Here is a table of 6 films with (11-20) faces with their minimum direct gap and electron affinity, all calculated with PBEsol+D3 in SIESTA 5.4.2. For the structures themselves, a relaxation with r2SCAN was done first, and these calculations start from it.

```json
[
  {"crystal": "GaInAs2(11-20)", "crystal structure": "R3m", "film": "12.5 Å", "minimum direct gap (eV)": 0.82, "electron affinity (eV)": 4.02},
  {"crystal": "In2AsP(11-20)", "crystal structure": "R3m", "film": "10.6 Å", "minimum direct gap (eV)": 0.94, "electron affinity (eV)": 4.04},
  {"crystal": "MgCdAsCl(11-20)", "crystal structure": "P3m1", "film": "4.4 Å", "minimum direct gap (eV)": 1.57, "electron affinity (eV)": 3.97},
  {"crystal": "Mg2Cd3Te5(11-20)", "crystal structure": "R3m", "film": "9.2 Å", "minimum direct gap (eV)": 1.93, "electron affinity (eV)": 3.62},
  {"crystal": "Zn3Hg2SeS4(11-20)", "crystal structure": "R3m", "film": "5.9 Å", "minimum direct gap (eV)": 2.03, "electron affinity (eV)": 3.96},
  {"crystal": "KBrO3(11-20)", "crystal structure": "R3m", "film": "8.9 Å", "minimum direct gap (eV)": 4.20, "electron affinity (eV)": 2.34}
]
```

Crystals with a larger electron affinity tend to have a smaller minimum direct gap, though this is a tendency rather than a strict rule. An example that does not fit is In2AsP(11-20) against GaInAs2(11-20): 4.04 eV against 4.02 eV in electron affinity, but 0.94 eV against 0.82 eV in minimum direct gap, so the minimum direct gap of In2AsP(11-20) is larger.